Sheets that contain tantalum: density of states near the Fermi level and work function

Below are 7 sheets that contain tantalum with their density of states near the Fermi level and work function. All values come from r2SCAN calculations run in the unnamed plane-wave code. The geometries used here were relaxed with PBE+D3(BJ) in a separate step.

```
crystal           form  DOS within 0.2 eV of the Fermi level (states/eV per atom)  work function (eV)
Ta3VSe8       2 layers                                                       0.40                4.99
TaGaTe4       3 layers                                                       0.39                5.04
TaSnSe4   single layer                                                       0.40                5.37
TaSe2         5 layers                                                       0.77                5.55
TaMoSe4   single layer                                                       0.54                5.55
Ta4MoS10  single layer                                                       0.46                5.99
TaS2          5 layers                                                       0.72                6.09
```

The density of states near the Fermi level mostly follows the work function. A crystal whose work function is larger usually also has a higher density of states near the Fermi level. Compare Ta4MoS10 and TaSe2: the work function of Ta4MoS10 is larger (5.99 eV against 5.55 eV), while its density of states near the Fermi level of 0.46 states/eV per atom is lower than the 0.77 states/eV per atom of TaSe2. TaS2 has the largest work function, at 6.09 eV. Ta3VSe8 has the smallest, at 4.99 eV.